This page collects calculated maximum shift of a host atom and defect formation energy for 19 point defects in crystals that contain cobalt. The calculations used r2SCAN in the unnamed plane-wave code.

```
crystal      crystal structure                                                defect  max. shift of a host atom (Å)  defect formation energy (eV)
Ti3Co3SiGe2                P-6  Ge vacancy (next to 6 Co and 3 Ti), cell of 26 atoms                          0.554                           2.7
Ta4Co3                  P6/mmm                      B interstitial, cell of 29 atoms                          0.552                           0.3
NaCoO2                    R-3m                      O interstitial, cell of 29 atoms                          0.531                           2.2
LiAlCo4Se8               F-43m                   Li-on-Co antisite, cell of 28 atoms                          0.303                           0.2
Co9Ge4B2                 I-42m                     Co interstitial, cell of 31 atoms                          0.288                           1.0
Co3Ni3P4                  Pmm2      P-on-Co antisite (site 2 of 2), cell of 30 atoms                          0.261                           2.9
FeCoNi2B4                   Pm      Ni-on-B antisite (site 3 of 4), cell of 32 atoms                          0.207                           2.9
Fe9CoPt2                  P2/m                          Pt vacancy, cell of 23 atoms                          0.167                           2.3
LiSc2Co                Heusler                   Sc-on-Li antisite, cell of 32 atoms                          0.097                           0.7
Al4CoIr2                  R-3m           Al vacancy (11-fold site), cell of 27 atoms                          0.094                           3.8
TaNbCo6                  P-6m2            Co vacancy (site 2 of 2), cell of 23 atoms                          0.087                           1.9
Al4CoCu2Ir                Cmm2                          Ir vacancy, cell of 31 atoms                          0.077                           3.5
Al5Co4Pt                P4/mmm     Co-on-Al antisite (site 3 of 3), cell of 40 atoms                          0.064                           1.3
CoNiSi4                   R-3m     Ni-on-Si antisite (4-fold site), cell of 24 atoms                          0.061                           1.1
FeCo2Ni                   P3m1                          Ni vacancy, cell of 35 atoms                          0.048                           2.0
Co3NiSi8                  Cmmm            Co vacancy (site 1 of 2), cell of 23 atoms                          0.041                           2.7
Ti2CoNiSi8                Cmmm                   Si-on-Ti antisite, cell of 24 atoms                          0.028                           3.9
Co2NiSi6                  Immm                   Co-on-Ni antisite, cell of 36 atoms                          0.028                           0.1
FeCo                    P2_1/m                   Fe-on-Co antisite, cell of 32 atoms                          0.024                          -0.3
```

The table shows no clear link between maximum shift of a host atom and defect formation energy. No charged defects are considered. Each energy is for atoms exchanged with the pure elements.